### Screening results: distance to the site's neighbours and change in volume per atom for point defects in crystals that contain magnesium

For this screening we calculated the distance to the site's neighbours and change in volume per atom of 8 point defects in crystals that contain magnesium using CHGNet 0.3.0 as implemented in the chgnet package, and the results are collected in the table.

| crystal | crystal structure | defect | mean distance to neighbours (Å) | change in volume (%) |
|---|---|---|---|---|
| MgO | rock salt | 6.25% Nb | 2.2503 | 2.14 |
| Mg3ZnO4 | Pmm2 | Al-doped, +0.75% biaxial strain in the (010) plane, cell of 32 atoms | 1.8961 | -0.86 |
| Mg2AsCl | P3m1 | 25% Se, −1.2% biaxial strain in the (0001) plane | 2.5380 | 1.06 |
| MgCdSeS | R3m | 25% Br | 2.8130 | 1.57 |
| MgWO4 | P2/c | 12.5% Cu | 2.1223 | -0.15 |
| MgZn4O5 | R3m | Ga-doped, cell of 30 atoms | 1.8994 | -0.11 |
| Mg5ZnO6 | P2/m | 8.33% N | 2.1249 | 0.63 |
| Mg3HgSe2S2 | P3m1 | 25% As | 2.6223 | 0.40 |

As a rule, though not without exceptions, a crystal with a larger distance to the site's neighbours in this table also has a larger change in volume per atom. An exception to this trend shows up with Mg3HgSe2S2 with 25% As and MgO with 6.25% Nb. Although Mg3HgSe2S2 with 25% As has the larger distance to the site's neighbours of the two (2.6223 Å against 2.2503 Å), its change in volume per atom is smaller, at 0.40 % against 2.14 %. The mean change in volume per atom is -0.11 % among the 3 crystals that contain zinc and 1.00 % among the rest.